# Results for crystals that contain strontium: volume per atom and band gap

The table below gives the volume per atom and band gap of 11 crystals that contain strontium, all calculated with r2SCAN+D3(BJ) in VASP.

| crystal | volume per atom (Å³) | band gap (eV) |
|---|---|---|
| CsSrF3 (cubic perovskite) | 21.47 | 7.2 |
| SrO (P4/nmm) | 16.27 | 4.2 |
| SrPbCl4 (P4/nmm) | 27.10 | 3.8 |
| Sr4Se3S (Pm-3m) | 29.60 | 2.7 |
| SrTl2O2 (R-3m) | 20.67 | 2.0 |
| SrMgSe2 (P4/mmm) | 25.89 | 1.6 |
| SrPbH4 (P4/nmm) | 14.57 | 1.0 |
| Sr2AuP (Heusler) | 25.97 | 0.8 |
| SrIn4 (I4/mmm) | 28.62 | 0.0 |
| SrGa4 (I4/mmm) | 20.56 | 0.0 |
| SrAl4 (I4/mmm) | 21.75 | 0.0 |

As far as this table goes, knowing the volume per atom of a crystal tells you little about its band gap. CsSrF3 and SrAl4 have almost the same volume per atom (21.47 Å³ and 21.75 Å³), but their band gap differs clearly (7.2 eV against 0.0 eV). Of all the crystals here, Sr4Se3S has the largest volume per atom (29.60 Å³) and SrPbH4 the smallest (14.57 Å³). The series SrAl4 21.75 Å³, SrGa4 20.56 Å³, SrIn4 28.62 Å³ shows no consistent trend in volume per atom down the group.